### Calculated volume per atom and density of crystals of space group I4/mcm

Calculations with r2SCAN, run in VASP, provide the volume per atom and density of the 7 crystals of space group I4/mcm listed below.

```
crystal  volume per atom (Å³)  density (g/cm³)
WAs2                     16.8             11.0
MnCdO3                   10.3              7.0
Cr2C                      8.9              7.2
CaMoO3                   11.9              5.1
InAgI2                   33.9              5.8
GaCuTe2                  24.8              6.5
V5SiB2                   11.1              5.7
```

- The density and the volume per atom show no evident connection across these crystals.
- Density may be written as mean atomic mass divided by volume per atom, where a mass in u and a volume in Å³ give g/cm³ after multiplication by 1.6605.
- InAgI2 and V5SiB2 have nearly the same density, 5.8 g/cm³ and 5.7 g/cm³, yet their volumes per atom differ clearly, at 33.9 Å³ and 11.1 Å³.
- Of all the entries, InAgI2 shows the largest volume per atom (33.9 Å³) and Cr2C the smallest (8.9 Å³).